### Results for crystals of space group Cm: volume per atom and density

The table lists volume per atom and density for 16 crystals of space group Cm, calculated with GFN1-xTB in tblite. The mean atomic mass is not a calculated result. It follows directly from the chemical formula.

```
crystal	volume per atom (Å³)	mean atomic mass (u)	density (g/cm³)
SiGeSn2	27.770	85	5.1
Al2In3P5	24.458	55	3.8
Si4GeSnC6	11.696	31	4.4
Si4SnC3	14.303	33	3.9
AlGa3O6	11.110	33	5.0
Al3Ga2SbP4	22.473	47	3.4
In4SbAsP2	28.610	90	5.2
Si3Ge4Sn	24.150	62	4.2
Ga5InAs3P3	23.416	65	4.6
Ga5BAs6	21.888	67	5.1
Al2GaInSbAsP2	22.974	62	4.5
SiGeC	15.231	38	4.1
AlGa3In2P6	21.122	54	4.3
AlGaInAs3	23.546	73	5.1
Al4GaAs2P3	21.695	42	3.2
Si4Ge4Sn3Pb	26.529	81	5.0
```

The largest value of volume per atom is found for In4SbAsP2, the smallest for AlGa3O6. The two values are 28.610 Å³ and 11.110 Å³. Crystals with a higher mean atomic mass mostly have a larger volume per atom as well. Ga5BAs6 and Al2In3P5 deviate from this tendency. Ga5BAs6 has the higher mean atomic mass of the two (67 u against 55 u), yet its volume per atom is smaller than that of Al2In3P5 (21.888 Å³ against 24.458 Å³). Mean volume per atom: 13.743 Å³ for the 3 crystals that contain carbon, 23.057 Å³ for the remaining crystals.